**Shear modulus, longitudinal speed of sound, transverse speed of sound and lattice parameter a for crystals of the Cu3Au type**

The shear modulus, longitudinal speed of sound, transverse speed of sound and lattice parameter a below were calculated for 8 crystals of the Cu3Au type with optB88-vdW, using CP2K.

```
crystal  shear modulus (GPa)  longitudinal speed of sound (km/s)  transverse speed of sound (km/s)  a (Å)
YPb3                    6.80                                2.37                              0.83  4.939
YIn3                   23.70                                3.49                              1.82  4.657
SrCa3                   6.98                                3.58                              1.90  5.629
AlAg3                  25.18                                3.85                              1.74  4.115
ScPt3                  93.46                                4.49                              2.40  4.007
TiZn3                  42.47                                4.81                              2.52  3.933
ScPd3                  62.79                                5.02                              2.58  4.004
NbZn3                  69.24                                5.23                              2.98  3.950
```

As lattice parameter a rises, longitudinal speed of sound mostly falls. Against this tendency, the lattice parameter a of SrCa3 exceeds that of YPb3 (5.629 Å against 4.939 Å), while its longitudinal speed of sound is higher: 3.58 km/s against 2.37 km/s. The lattice parameter a is largest for SrCa3, at 5.629 Å, and smallest for TiZn3, at 3.933 Å.